For 9 crystals of space group R3m, the band gaps were calculated with r2SCAN in VASP 6.6.1. The values are collected in the following table. The crystal structures used in these calculations had previously been relaxed with PBEsol. The mean atomic mass follows from the chemical formula, so it does not depend on the calculations.

<table>
<tr><th>crystal</th><th>mean atomic mass (u)</th><th>band gap (eV)</th></tr>
<tr><td>Al2B3As5</td><td>46.1</td><td>0.5</td></tr>
<tr><td>YZnFeO4</td><td>39.2</td><td>0.0</td></tr>
<tr><td>Ga2Sb3As2P3</td><td>74.7</td><td>0.0</td></tr>
<tr><td>ZnCdTeSe</td><td>96.1</td><td>1.2</td></tr>
<tr><td>ZnS</td><td>48.7</td><td>2.8</td></tr>
<tr><td>Si3GeSn2C4</td><td>44.2</td><td>0.0</td></tr>
<tr><td>Si9Ge</td><td>32.5</td><td>0.7</td></tr>
<tr><td>Mn2NiPdSb2</td><td>86.4</td><td>0.0</td></tr>
<tr><td>Mg2ZnCd4Se7</td><td>79.7</td><td>1.5</td></tr>
</table>

Of the crystals in the table, 4 contain zinc. Their mean band gap is 1.4 eV, against 0.2 eV for the others. No clear trend connects the mean atomic mass with the band gap among these crystals.